## Molybdenum vacancies compared by maximum shift of a host atom, defect formation energy and outward shift of the neighbours

The table below gathers 11 molybdenum vacancies and gives their maximum shift of a host atom, defect formation energy and outward shift of the neighbours, all calculated with PET-OMat-S+D3(BJ) in UPET.

\begin{tabular}{lrrrrr}
\hline
crystal & crystal structure & defect & max. shift of a host atom (Å) & defect formation energy (eV) & mean outward shift of neighbours (Å) \\
\hline
WMo3Se6S2 & Cm & Mo vacancy (site 3 of 3), cell of 23 atoms & 0.24 & 5.072 & -0.05 \\
Mo4Se7S & P3m1 & Mo vacancy (site 1 of 4), cell of 35 atoms & 0.19 & 5.213 & -0.02 \\
Mo4SeS7 & Pm & Mo vacancy (site 2 of 4), cell of 23 atoms & 0.18 & 5.924 & -0.04 \\
Mo4Te3S5 & P3m1 & Mo vacancy (site 1 of 4), cell of 35 atoms & 0.18 & 3.770 & -0.05 \\
WMoSeS3 & P3m1 & Mo vacancy, cell of 23 atoms & 0.14 & 5.526 & -0.04 \\
Mo2Se3S & Imm2 & Mo vacancy (next to 2 S and 4 Se), cell of 23 atoms & 0.10 & 5.411 & -0.05 \\
W2Mo2Se7S & P3m1 & Mo vacancy (site 2 of 2), cell of 35 atoms & 0.07 & 4.752 & -0.07 \\
Mo2TeSeS2 & P3m1 & Mo vacancy (next to 6 S), cell of 23 atoms & 0.06 & 6.194 & 0.01 \\
WMo3Se8 & P-6m2 & Mo vacancy (site 2 of 2), cell of 35 atoms & 0.06 & 4.782 & -0.06 \\
WMoSe4 & P-6m2 & Mo vacancy, −1.2\% biaxial strain in the (0001) plane, cell of 23 atoms & 0.06 & 4.808 & -0.06 \\
WMo3S8 & Pmm2 & Mo vacancy (site 1 of 3), cell of 23 atoms & 0.03 & 6.674 & -0.03 \\
\hline
\end{tabular}

The outward shift of the neighbours spans a range from -0.07 Å for the Mo vacancy in W2Mo2Se7S up to 0.01 Å for the Mo vacancy in Mo2TeSeS2. There is a general trend linking the two properties. Crystals whose outward shift of the neighbours is larger mostly have a defect formation energy that is higher too. Not every crystal follows suit. Although the Mo vacancy in Mo4Se7S exceeds the Mo vacancy in Mo4SeS7 in outward shift of the neighbours, with -0.02 Å against -0.04 Å, its defect formation energy of 5.213 eV is lower than that of the Mo vacancy in Mo4SeS7, which is 5.924 eV. The defects considered here are neutral, and their energies refer to atoms exchanged with the pure elements.